# Sheets that contain tellurium, electron affinity and band gap

This entry lists 8 sheets that contain tellurium together with their electron affinity and band gap, which I obtained from PBE+D3(BJ) calculations in the unnamed plane-wave code.

```
crystal                         form  electron affinity (eV)  band gap (eV)
CaAsTe3                     3 layers                    4.81           0.62
Bi2TeSe2                    3 layers                    4.81           0.65
Bi2Te3                  single layer                    4.30           1.07
Sb2Te3                      3 layers                    4.29           0.27
As2Te3                      3 layers                    4.21           0.53
MnBi2Te4                    2 layers                    4.08           0.46
InTe      parallel, Te over a hollow                    4.02           0.97
ZrGeTe4                 single layer                    3.99           0.62
```

In this set the electron affinity does not follow the band gap in any clear way.